Using r2SCAN as implemented in the unnamed code, we computed the formation energy, volume per atom and density of 7 crystals that contain tungsten. The table below summarizes these values. No calculation is needed for the mean atomic mass, which follows from the formula of each crystal.

| crystal | structure | formation energy (eV/atom) | mean atomic mass (u) | volume per atom (Å³) | density (g/cm³) |
|---|---|---|---|---|---|
| TiVW2O8 | Cm | -2.45 | 49.54 | 11.23 | 7.3 |
| NaW2S4 | P2/m | -0.73 | 74.13 | 19.36 | 6.4 |
| Ta3W2N5 | P-6m2 | -0.84 | 98.06 | 10.54 | 15.5 |
| ZrTaW2Si8 | C222 | -0.31 | 72.04 | 14.50 | 8.2 |
| CaWS4 | I4_1/a | -1.09 | 58.69 | 24.41 | 4.0 |
| HfWS4 | Imma | -1.13 | 81.76 | 20.28 | 6.7 |
| TiW3 | Cmmm | -0.02 | 149.85 | 15.95 | 15.6 |

The values of the volume per atom span from 10.54 Å³, found for Ta3W2N5, to 24.41 Å³, found for CaWS4. Crystals with a larger volume per atom tend to have a lower density. The trend does not hold for TiW3 and TiVW2O8. Although the volume per atom of TiW3, 15.95 Å³, is larger than that of TiVW2O8, 11.23 Å³, its density is higher, at 15.6 g/cm³ against 7.3 g/cm³. Although TiW3 has the larger volume per atom, it is the denser of the two, because its atoms are heavier on average, at 149.85 u against 49.54 u for TiVW2O8. The 3 crystals that contain sulfur have a mean volume per atom of 21.35 Å³, while the others average 13.05 Å³.